The table below lists the Debye temperature and band gap of 8 crystals that contain arsenic, calculated with PBEsol in GPAW.

```
crystal,structure,elastic Debye temperature (K),band gap (eV)
Ag3As,Cu3Au type,227.10,0.00
AlInSbAs,P3m1,250.33,0.00
AlIn3As4,P-43m,264.52,0.22
Y4As2S3,P-6m2,304.89,0.00
ZnGeAs2,I-42d,321.63,0.17
Rh2As,antifluorite,369.45,0.00
NbFeAs,half-Heusler,476.24,0.55
TiCoAs,half-Heusler,508.37,1.37
```

The Debye temperature and the band gap broadly move together. A crystal with a higher Debye temperature will usually have a larger band gap, though not always. Compare Rh2As with AlIn3As4: Rh2As has the higher Debye temperature (369.45 K against 264.52 K) but the smaller band gap (0.00 eV against 0.22 eV).